The table lists the elastic constant C11, shear modulus and elastic constant C12 of 8 crystals of space group P4/mmm, calculated with PET-MAD-S 1.6 in UPET 0.3.1.

| crystal | C11 (GPa) | shear modulus (GPa) | C12 (GPa) |
|---|---|---|---|
| Cs2GeSnBr6 | 45.96 | 11.47 | 9.62 |
| LiPb | 47.18 | 10.30 | 29.65 |
| Cs2AuSbCl6 | 62.14 | 10.01 | 20.33 |
| Al2SbP | 131.89 | 41.90 | 66.77 |
| Zr2TiIn | 142.07 | 33.28 | 44.47 |
| TiNb3 | 144.01 | 12.84 | 106.38 |
| Sc2AlGaAs4 | 152.56 | 40.91 | 55.92 |
| Ba2HfPbO6 | 285.10 | 88.54 | 68.43 |

Crystals with a higher elastic constant C12 mostly have a higher elastic constant C11 as well. LiPb goes against this: its elastic constant C12 is higher than that of Cs2AuSbCl6 (29.65 GPa against 20.33 GPa), yet its elastic constant C11 is lower (47.18 GPa against 62.14 GPa).